**Table of mean nearest-neighbour distance and surface energy for films with (11-20) faces**

For 9 films with (11-20) faces, the table gives the mean nearest-neighbour distance and surface energy as calculated with PET-OMat-S in UPET.

```
crystal,crystal structure,film,mean nearest-neighbour distance (Å),surface energy (J/m²)
MnZnSe2(11-20),P3m1,6.1 Å,2.4513,0.331
TaSiC2(11-20),P3m1,8.0 Å,1.9141,1.799
InAg(11-20),WC type,4.9 Å,2.8423,0.502
GaInP2(11-20),P3m1,8.1 Å,2.4074,0.518
Cd5Te4S(11-20),R3m,4.6 Å,2.7015,0.146
AlN(11-20),wurtzite,7.8 Å,1.8499,2.264
TiAl(11-20),WC type,8.6 Å,2.7167,1.473
YScAlN3(11-20),P3m1,9.5 Å,2.0525,1.743
InNi3Bi(11-20),P-6m2,4.3 Å,2.5176,0.672
```

Surface energy and mean nearest-neighbour distance mostly run opposite: a higher surface energy usually comes with a smaller mean nearest-neighbour distance. Not all crystals follow this. TiAl(11-20) has a higher surface energy than MnZnSe2(11-20) (1.473 J/m² against 0.331 J/m²) but a larger mean nearest-neighbour distance (2.7167 Å against 2.4513 Å). At 2.264 J/m², the surface energy of AlN(11-20) is the highest in the table. At 0.146 J/m², that of Cd5Te4S(11-20) is the lowest.